Summary of calculated density of states near the Fermi level and Fermi velocity in crystals of two elements

Here we summarize PBEsol+SOC calculations in FLEUR MaX-R8.1 of the density of states near the Fermi level and Fermi velocity for 10 crystals of two elements. Before these calculations, all structures had been relaxed with PBEsol. The column with the mean atomic mass needs no calculation, since it follows from the formula.

```
crystal   structure  DOS within 0.2 eV of the Fermi level (states/eV per atom)  mean atomic mass (u)  mean Fermi velocity (×10⁵ m/s)
AlRu      CsCl type                                                      0.769                    64                            5.60
SnAs      rock salt                                                      0.323                    97                           14.64
IrW            Pmma                                                      0.623                   188                            5.34
HfRu      CsCl type                                                      0.232                   140                            7.17
ZrN       rock salt                                                      0.329                    53                           10.25
InAs      rock salt                                                      0.555                    95                            8.31
TaRu      CsCl type                                                      1.491                   141                            3.37
ScGa3    Cu3Au type                                                      0.410                    64                            6.81
NbC         WC type                                                      0.807                    52                            3.69
InSn           C2/m                                                      0.468                   117                           12.82
```

In general, crystals with a higher density of states near the Fermi level have a lower Fermi velocity, although the relation is only approximate. Compare InSn and HfRu. The density of states near the Fermi level is higher for InSn (0.468 states/eV per atom against 0.232 states/eV per atom), but the Fermi velocity of InSn is higher (12.82 ×10⁵ m/s against 7.17 ×10⁵ m/s), contrary to the trend. The mean Fermi velocity is 5.38 ×10⁵ m/s for the 3 crystals that contain ruthenium and 8.84 ×10⁵ m/s for all others.